### Net spin moments per atom for crystals that contain iron

This table holds calculated net spin moments per atom for 14 crystals that contain iron. The calculations used LDA as implemented in FLEUR MaX-R8.1. Geometries come from an earlier relaxation with PBEsol. Mean atomic mass: from the formula, not computed.

| crystal | structure | net moment per atom (μB) | mean atomic mass (u) |
|---|---|---|---|
| Fe2CoRh | Cmmm | 2.1 | 68 |
| Mn2Fe3Co3 | Pmmm | 1.8 | 57 |
| Fe2Co3Pt | Cmmm | 1.8 | 81 |
| MnFe2Co | P2/m | 1.7 | 56 |
| FeNi | WC type | 1.4 | 57 |
| Fe3Cu | Cmmm | 1.3 | 58 |
| VFeRu2 | Heusler | 1.0 | 77 |
| AlFe3Si | Pm-3m | 0.8 | 45 |
| MnFeMo4B4 | P4/m | 0.3 | 54 |
| FeCoSn2 | P2/m | 0.3 | 88 |
| FePdB2 | Imma | 0.2 | 46 |
| CrFePdPt | Pmm2 | 0.0 | 102 |
| FeNi2Mo | Pmmm | 0.0 | 67 |
| VAl2Fe4W | P4/mmm | 0.0 | 64 |

The 5 crystals that contain cobalt have a mean net spin moment per atom of 1.5 μB, the others one of 0.6 μB. In this set, the net spin moment per atom is no guide to the mean atomic mass.